## Band gap on the k-point mesh and net spin moment per atom of crystals that contain oxygen: calculated values

Using VASP 6.6.1 at the r2SCAN level, the band gap on the k-point mesh and net spin moment per atom were worked out for 6 crystals that contain oxygen, as the table shows. Before these calculations, the crystal structures had been relaxed with PBE+U. Zero stands for any gap under 0.1 eV.

```
crystal,structure,gap on the k-point mesh (eV),net moment per atom (μB)
V4Pd2O9F2,C2/m,0.0,0.17
Ca2MnRuO6,P2_1/c,0.0,0.10
Ca4Cr6ReO16,C2,0.6,0.04
Mg4Fe6MoO16,Fmm2,1.9,0.00
K2Fe2Sb2O7,P-3m1,2.7,0.00
Zr3MnO8,Fmm2,1.8,0.00
```

Broadly, the crystals with the larger band gaps on the k-point mesh were those with the smaller net spin moments per atom.